For 15 films with (11-20) faces, the ionisation energy, electron affinity and minimum direct gap were obtained from LDA calculations in CP2K 2026.2 and are collected in the following table. The structures used here were obtained from a preceding relaxation with PBE.

| crystal | crystal structure | film | ionisation energy (eV) | electron affinity (eV) | minimum direct gap (eV) |
|---|---|---|---|---|---|
| Al2TeC(11-20) | – | 7 Å, Te at the surface | 4.798 | 4.050 | 0.815 |
| ScAlO3(11-20) | R3c | 7.6 Å | 6.943 | 3.348 | 3.596 |
| Al2AsP(11-20) | R3m | 4.0 Å | 5.970 | 3.881 | 2.157 |
| CdGeN2(11-20) | R3m | 6.7 Å | 5.649 | 5.270 | 0.503 |
| Zn3CdO4(11-20) | P3m1 | 6.7 Å | 6.346 | 5.288 | 1.058 |
| MgZnCdO3(11-20) | P3m1 | 6.3 Å | 5.545 | 4.664 | 0.906 |
| GaAlN2(11-20) | P3m1 | 4.8 Å | 5.740 | 4.249 | 1.491 |
| Y2O3(11-20) | P-3m1 | 5.5 Å | 4.214 | 2.058 | 2.281 |
| Al4TeSeC2(11-20) | – | 7 Å, Se at the surface | 5.000 | 4.132 | 0.871 |
| ZnS(11-20) | R3m | 5.8 Å | 6.240 | 3.759 | 2.481 |
| Si3SnC4(11-20) | P3m1 | 8.1 Å | 5.093 | 4.899 | 0.282 |
| Al4GaAs5(11-20) | R3m | 4.1 Å | 5.633 | 3.787 | 2.031 |
| Zn5Te2Se2S(11-20) | R3m | 4.1 Å | 5.830 | 3.353 | 2.477 |
| K2Pb2SbP(11-20) | P3m1 | 8.9 Å | 3.827 | 3.447 | 0.382 |
| ScAlN2(11-20) | P3m1 | 6.7 Å | 4.647 | 2.389 | 2.258 |

Of all entries, ScAlO3(11-20) shows the largest minimum direct gap (3.596 eV) and Si3SnC4(11-20) the smallest (0.282 eV). On the whole, crystals with a larger electron affinity are found to have a smaller minimum direct gap. This tendency does not hold for GaAlN2(11-20) and K2Pb2SbP(11-20). Although GaAlN2(11-20) has the larger electron affinity of the two (4.249 eV against 3.447 eV), its minimum direct gap, 1.491 eV, is larger than that of K2Pb2SbP(11-20), 0.382 eV.